Results for crystals that contain zirconium: minimum direct gap and formation energy

Below are minimum direct gap and formation energy for 7 crystals that contain zirconium. All numbers come from our own PBE calculations in Quantum ESPRESSO.

| crystal | minimum direct gap (eV) | formation energy (eV/atom) |
|---|---|---|
| Zr3HfO8 (Immm) | 3.64 | -3.420 |
| BaCaZr2O6 (P4mm) | 3.35 | -3.194 |
| ZrC2O6 (C222) | 2.96 | -1.594 |
| KLiZrN2 (P-4m2) | 2.53 | -0.881 |
| ZrGe3O8 (C222) | 2.35 | -1.918 |
| ZrHfSn2O6 (P4/mmm) | 1.80 | -2.365 |
| ZrSiC2 (R3m) | 1.04 | 0.000 |

The formation energy spans from -3.420 eV/atom for Zr3HfO8 to 0.000 eV/atom for ZrSiC2. The formation energy and the minimum direct gap tend to move in opposite directions: a higher formation energy usually comes with a smaller minimum direct gap. ZrC2O6 and ZrHfSn2O6 do not fit the tendency. With the higher formation energy (-1.594 eV/atom against -2.365 eV/atom), ZrC2O6 still has the larger minimum direct gap (2.96 eV against 1.80 eV).